**Nitrogen-doped crystals that contain oxygen and their calculated maximum atomic spin moment and gap between filled and empty levels**

Using VASP with PBE, we computed the maximum atomic spin moment and gap between filled and empty levels of 8 nitrogen-doped crystals that contain oxygen, and the table reports the results.

```
crystal    crystal structure                     defect  max. spin moment of an atom (μB)  gap between filled and empty levels (eV)
GaInCu2O4              P-6m2  N-doped, cell of 48 atoms                             0.193                                     0.000
Li2PdO2                 Immm  N-doped, cell of 45 atoms                             0.342                                     0.549
InGaZnO4                 R3m  N-doped, cell of 28 atoms                             0.378                                     0.000
MgZn2O3                   Cm  N-doped, cell of 36 atoms                             0.413                                     0.079
ZnCdO2                   R3m  N-doped, cell of 28 atoms                             0.415                                     0.000
ZrHf3O8                   P1  N-doped, cell of 24 atoms                             0.503                                     0.988
Zn2GeSnO6                 R3  N-doped, cell of 40 atoms                             0.511                                     0.799
HfTiSi2O8              I-4m2  N-doped, cell of 36 atoms                             0.519                                     0.599
```

The maximum atomic spin moment and the gap between filled and empty levels broadly rise together: a larger maximum atomic spin moment usually goes with a larger gap between filled and empty levels. N-doped ZnCdO2 runs against this trend. Its maximum atomic spin moment is larger than that of N-doped Li2PdO2 (0.415 μB against 0.342 μB), yet its gap between filled and empty levels is smaller (0.000 eV against 0.549 eV). A further exception is found for N-doped HfTiSi2O8 and N-doped ZrHf3O8: N-doped HfTiSi2O8 has the larger maximum atomic spin moment (0.519 μB against 0.503 μB), yet its gap between filled and empty levels of 0.599 eV is smaller than the value of 0.988 eV for N-doped ZrHf3O8.